The table below gives the band gaps of 10 crystals that contain tin, calculated with PBEsol in SIESTA 5.4.2. The structures used had previously been relaxed with r2SCAN. The column of mean atomic mass follows directly from each formula rather than from the calculations.

```
crystal      structure  band gap (eV)  mean atomic mass (u)
MgSiGeSnN4          Pm           0.85                  37.5
HfSnO4        P2_12_12           2.90                  60.2
HfAgSn           P-62m           0.00                 135.0
TiPt2SnS8         C2/m           0.28                  67.8
Pt3Sn         P6_3/mmc           0.00                 176.0
Zn2Sn2SbP3          C2           0.35                  72.9
Hf2SnO6          P-3m1           2.57                  63.5
ZrSiGe4Sn2          Cm           0.00                  80.9
Fe2PtSn          F-43m           0.00                 106.4
Ba4TiSn3S12       I4mm           0.00                  66.9
```

Averaged over the 3 crystals that contain hafnium, the band gap is 1.82 eV. For the others the mean is 0.21 eV. There is a general tendency for a larger band gap to be accompanied by a lower mean atomic mass. The tendency does not hold for Zn2Sn2SbP3 and Ba4TiSn3S12. Here the crystal with the larger band gap, Zn2Sn2SbP3 (0.35 eV against 0.00 eV), has the higher mean atomic mass (72.9 u against 66.9 u).